Calculated formation energy, mean nearest-neighbour distance and band gap for crystals that contain indium

For 12 crystals that contain indium, the table gives the formation energy, mean nearest-neighbour distance and band gap as calculated in Quantum ESPRESSO at the LDA level. The mean atomic mass was obtained from the formula and is not an output of the runs.

| crystal | formation energy (eV/atom) | mean atomic mass (u) | mean nearest-neighbour distance (Å) | band gap (eV) |
|---|---|---|---|---|
| YInAu4 (F-43m) | -0.478 | 165.3 | 2.88 | 0.000 |
| GaIn3Te4 (I-42m) | -0.244 | 115.6 | 2.85 | 0.000 |
| In2TeSe (R3m) | -0.359 | 109.1 | 2.71 | 0.000 |
| GaInSe2 (P4/mmm) | -0.404 | 85.6 | 2.79 | 0.000 |
| In3BP4 (P-43m) | -0.073 | 59.9 | 2.21 | 0.482 |
| GaIn3P4 (P-43m) | -0.247 | 67.3 | 2.42 | 0.808 |
| ScInCS (P3m1) | -0.349 | 51.0 | 2.19 | 0.916 |
| YScInN3 (P3m1) | -1.446 | 48.5 | 2.28 | 1.071 |
| LiInO2 (P6_3/mmc) | -1.912 | 38.4 | 1.85 | 1.949 |
| ZnAlInO4 (R3m) | -2.371 | 38.7 | 1.93 | 1.971 |
| ScGa2InO6 (P-6m2) | -2.566 | 39.5 | 1.96 | 2.003 |
| TaInO4 (P-4m2) | -2.615 | 60.0 | 2.01 | 2.689 |

In3BP4 has the highest formation energy in the table, -0.073 eV/atom, and TaInO4 has the lowest formation energy, -2.615 eV/atom. There is a tendency for the band gap to be smaller when the formation energy is higher. GaIn3P4 and YInAu4 run counter to this tendency. The formation energy of GaIn3P4 (-0.247 eV/atom) exceeds that of YInAu4 (-0.478 eV/atom), whereas the band gap of GaIn3P4 (0.808 eV) is larger than that of YInAu4 (0.000 eV). Averaged over the 4 crystals that contain oxygen, the formation energy is -2.366 eV/atom. For the rest it is -0.450 eV/atom. Measured band gaps are usually larger than those calculated with LDA.